This table collects calculated elastic constant C13, volume per atom and density for 18 crystals of space group P3m1. The calculations used MACE-MPA-0 and were carried out in MACE.

```
crystal      C13 (GPa)  volume per atom (Å³)  density (g/cm³)
TaRuCN            69.3                  11.1            11.48
ZnCuO2            96.8                  12.1             5.54
Zr2NbW3N6        183.8                  11.2            11.23
Al3SbAs2          41.9                  25.2             3.87
CoNi2Cu           91.6                  11.1             8.95
TiAlCu            64.3                  15.1             5.08
Ta4NbVC2N4       182.8                  10.7            12.21
HgPbS2            22.6                  31.7             6.19
Al3In2BN6         90.2                  11.6             4.85
AlIn5Pt3          64.7                  21.9            10.00
HgSiSbN           45.2                  21.9             6.90
FeCoPt           119.1                  13.2            12.95
TiRuMo2N4        179.3                   9.8             8.40
HfTiCN           100.0                  11.1             9.41
ScAl5N6           88.1                  11.3             3.22
Mg2Zn3CdTe6       23.8                  32.6             4.77
ZrSi3Ge2C2        71.1                  15.1             4.73
BaAlCdSi2         30.6                  26.4             4.19
```

Ranked by elastic constant C13, the crystals largely fall in the reverse order in volume per atom, but the match is not exact. One exception is FeCoPt compared with TaRuCN. Its elastic constant C13 of 119.1 GPa exceeds the 69.3 GPa of TaRuCN, while its volume per atom of 13.2 Å³ is larger than the 11.1 Å³ of TaRuCN. Crystals that contain nitrogen, 8 in total, average 117.3 GPa in elastic constant C13, compared with 62.6 GPa for the remaining ones.